**Results for crystals that contain silicon: volume per atom and shear modulus**

Below are the calculated volume per atom and shear modulus of 10 crystals that contain silicon. The calculations used PBEsol as implemented in CP2K 2026.2. The mean atomic mass depends only on the formula of a crystal and is therefore not part of the calculated results.

| crystal | volume per atom (Å³) | mean atomic mass (u) | shear modulus (GPa) |
|---|---|---|---|
| SiC3 (P-4m2) | 8.02 | 16.0 | 267.79 |
| VCoSi (half-Heusler) | 12.89 | 46.0 | 113.71 |
| W2SiGe (P-6m2) | 15.31 | 117.1 | 111.74 |
| WSiO4 (I-4m2) | 10.74 | 46.0 | 83.41 |
| TiCoSi (half-Heusler) | 14.02 | 45.0 | 52.46 |
| SiGe2 (P3m1) | 22.53 | 57.8 | 51.96 |
| SiGe3 (P-4m2) | 22.78 | 61.5 | 50.55 |
| NiRuSi4 (P4/mmm) | 14.02 | 45.4 | 47.03 |
| SiSn3 (P-4m2) | 32.27 | 96.1 | 25.69 |
| SiSn3 (Fmm2) | 34.13 | 96.1 | 19.93 |

In most pairs of crystals, the one with the larger volume per atom has the lower shear modulus. A departure from this pattern is seen for SiGe2 and NiRuSi4. Their volumes per atom are 22.53 Å³ and 14.02 Å³, so SiGe2 has the larger volume per atom, but the shear moduli are 51.96 GPa and 47.03 GPa, so the shear modulus of SiGe2 is higher. Among these crystals, SiC3 has the highest shear modulus, 267.79 GPa, and SiSn3 (Fmm2) has the lowest, 19.93 GPa.